Calculated formation energy and refractive index for crystals of space group Fm-3m that contain chlorine

This entry collects formation energy and refractive index for 8 crystals of space group Fm-3m that contain chlorine. None of the values is measured: I calculated all of them in Quantum ESPRESSO with PBE.

| crystal | formation energy (eV/atom) | long-wavelength refractive index |
|---|---|---|
| Cs2AgAsCl6 | -1.2499 | 2.17 |
| Rb2PtCl6 | -1.2961 | 1.74 |
| Cs2PtCl6 | -1.3295 | 1.71 |
| Cs2AgSbCl6 | -1.3367 | 2.08 |
| Cs2AgBiCl6 | -1.3910 | 2.00 |
| Cs2PbCl6 | -1.3940 | 1.73 |
| K2HfCl6 | -2.0137 | 1.66 |
| Rb2HfCl6 | -2.0495 | 1.64 |

Where one crystal has a higher refractive index than another, its formation energy is usually higher too. The formation energy of Cs2AgSbCl6 is lower than that of Rb2PtCl6 (-1.3367 eV/atom against -1.2961 eV/atom), even though Cs2AgSbCl6 has the higher refractive index (2.08 against 1.74).

Another case that does not fit is Cs2AgBiCl6 compared with Cs2PtCl6. With 2.00 against 1.71, Cs2AgBiCl6 has the higher refractive index, and still its formation energy of -1.3910 eV/atom is lower than the -1.3295 eV/atom I obtain for Cs2PtCl6. In the series Cs2AgAsCl6 2.17, Cs2AgSbCl6 2.08, Cs2AgBiCl6 2.00 a single element is replaced by the next one down its group each time, and each replacement lowers the refractive index. I find the highest refractive index for Cs2AgAsCl6 and the lowest for Rb2HfCl6, at 2.17 and 1.64 respectively.